# A table of films that contain nitrogen with their ionisation energy, electron affinity and band gap

The table lists 10 films that contain nitrogen with their ionisation energy, electron affinity and band gap, calculated with HSE06 in VASP 6.6.1. The geometries come from an earlier relaxation with r2SCAN.

| crystal | crystal structure | film | ionisation energy (eV) | electron affinity (eV) | band gap (eV) |
|---|---|---|---|---|---|
| BN(10-10) | wurtzite | 8.8 Å | 7.16 | 1.99 | 5.168 |
| ScAl3N4(11-20) | P3m1 | 8.0 Å | 5.63 | 2.05 | 3.572 |
| YWN3(001) | C2/c | 11.6 Å | 6.23 | 3.60 | 2.633 |
| Sn3N4(0001) | P6_3/m | 3.4 Å | 6.82 | 4.53 | 2.283 |
| ScAlN2(110) | P4/mmm | 19.3 Å | 4.24 | 2.10 | 2.140 |
| Sc3AlInN5(010) | Imm2 | 9.0 Å | 4.55 | 2.45 | 2.094 |
| ScAl5N6(010) | C2/m | 8.8 Å | 5.45 | 3.56 | 1.893 |
| YN(110) | rock salt | 10.3 Å | 3.43 | 1.91 | 1.517 |
| ZnGeN2(11-20) | R3m | 9.6 Å | 6.00 | 4.63 | 1.360 |
| Sc3AlN4(11-20) | R-3m | 7.8 Å | 3.86 | 2.59 | 1.279 |

Crystals with a higher ionisation energy mostly have a larger band gap as well. For ZnGeN2(11-20) and ScAlN2(110), the ionisation energy is 6.00 eV and 4.24 eV, and the band gap is 1.360 eV and 2.140 eV. Here the crystal with the higher ionisation energy has the smaller band gap, against the tendency.

Another exception is Sn3N4(0001) compared with ScAl3N4(11-20). Although Sn3N4(0001) has the higher ionisation energy, 6.82 eV against 5.63 eV for ScAl3N4(11-20), it has a smaller band gap: 2.283 eV against 3.572 eV. Among these crystals, Sc3AlN4(11-20) has the smallest band gap, 1.279 eV, while that of BN(10-10) is largest, 5.168 eV.